### Computed defect formation energy, outward shift of the neighbours and maximum shift of a host atom for zinc vacancies

Below are calculated values for 9 zinc vacancies. The table gives the defect formation energy, outward shift of the neighbours and maximum shift of a host atom, computed with MACE-MPA-0 in MACE.

```
crystal     crystal structure                                      defect  defect formation energy (eV)  mean outward shift of neighbours (Å)  max. shift of a host atom (Å)
MgZnO2                     Cm  Zn vacancy (site 2 of 3), cell of 35 atoms                         4.075                                 0.255                           0.58
Zn5CdO6                  P3m1  Zn vacancy (site 2 of 5), cell of 35 atoms                         4.477                                 0.268                           0.42
MgZn3O4                    Pm  Zn vacancy (site 1 of 3), cell of 31 atoms                         4.290                                 0.223                           0.33
MgZn3HgS5                 R3m  Zn vacancy (site 1 of 3), cell of 29 atoms                         3.627                                 0.014                           0.30
Mg4Zn3O7                 C2/m  Zn vacancy (site 2 of 2), cell of 55 atoms                         1.756                                 0.132                           0.16
Mg5Zn2O7                 C2/m                Zn vacancy, cell of 27 atoms                         3.454                                 0.115                           0.15
Zn2Sn3O8               P6_3mc  Zn vacancy (4-fold site), cell of 25 atoms                         5.146                                 0.109                           0.13
Zn3Cd3SeS5               P3m1  Zn vacancy (site 1 of 3), cell of 35 atoms                         3.235                                 0.086                           0.13
Zn3Cd2S5                  R3m  Zn vacancy (site 2 of 3), cell of 29 atoms                         3.622                                 0.080                           0.11
```

The Zn vacancy in Zn5CdO6 has the largest outward shift of the neighbours in the table, 0.268 Å. The Zn vacancy in MgZn3HgS5 has the smallest, 0.014 Å. The outward shift of the neighbours and the maximum shift of a host atom tend to rise together. A larger outward shift of the neighbours usually comes with a larger maximum shift of a host atom.

Compare the Zn vacancy in Zn2Sn3O8 with the Zn vacancy in MgZn3HgS5. The outward shift of the neighbours is 0.109 Å for the Zn vacancy in Zn2Sn3O8 and 0.014 Å for the Zn vacancy in MgZn3HgS5. The maximum shift of a host atom is 0.13 Å for the Zn vacancy in Zn2Sn3O8 and 0.30 Å for the Zn vacancy in MgZn3HgS5, so it is smaller for the crystal with the larger outward shift of the neighbours. The 3 crystals that contain sulfur have a mean outward shift of the neighbours of 0.060 Å. The others have a mean of 0.184 Å.

The defect energies are for neutral defects. Atoms are exchanged with the pure elements.